# Properties of crystals with the cubic perovskite structure that contain oxygen: longitudinal speed of sound and minimum optical phonon frequency

Listed here are 9 crystals with the cubic perovskite structure that contain oxygen together with their longitudinal speed of sound and minimum optical phonon frequency. All values were obtained from MACE-MPA-0 calculations carried out in MACE 0.3.16.

| crystal | longitudinal speed of sound (km/s) | min. optical phonon at Γ (cm⁻¹) |
|---|---|---|
| BaTiO3 | 7.268 | −234 |
| MgTiO3 | 8.786 | −212 |
| BaSiO3 | 7.100 | −199 |
| CaTiO3 | 9.060 | −129 |
| SrTiO3 | 8.003 | −123 |
| SnPbO3 | 5.307 | −113 |
| SnSiO3 | 6.575 | −83 |
| BaZrO3 | 6.654 | 93 |
| BaSnO3 | 5.945 | 114 |

The highest longitudinal speed of sound belongs to CaTiO3 (9.060 km/s), the lowest to SnPbO3 (5.307 km/s). In most cases, a crystal with a higher minimum optical phonon frequency than another has the lower longitudinal speed of sound of the two. Compared with BaTiO3, CaTiO3 has a higher minimum optical phonon frequency (−129 cm⁻¹ versus −234 cm⁻¹) but a higher longitudinal speed of sound (9.060 km/s versus 7.268 km/s), contrary to the general pattern. The comparison of SrTiO3 with BaSiO3 also runs against the tendency. With a minimum optical phonon frequency of −123 cm⁻¹, compared with −199 cm⁻¹ for BaSiO3, SrTiO3 has the higher minimum optical phonon frequency of the two, but its longitudinal speed of sound is higher: 8.003 km/s against 7.100 km/s. Taken as a group, the 4 crystals that contain titanium average 8.279 km/s in longitudinal speed of sound. The others average 6.316 km/s. The longitudinal speed of sound shows no steady trend in the series MgTiO3 8.786 km/s, CaTiO3 9.060 km/s, SrTiO3 8.003 km/s, BaTiO3 7.268 km/s, in which only one element changes, moving down its group. Negative entries in the phonon frequency table represent imaginary frequencies. Such frequencies show that the structure is unstable in the form given.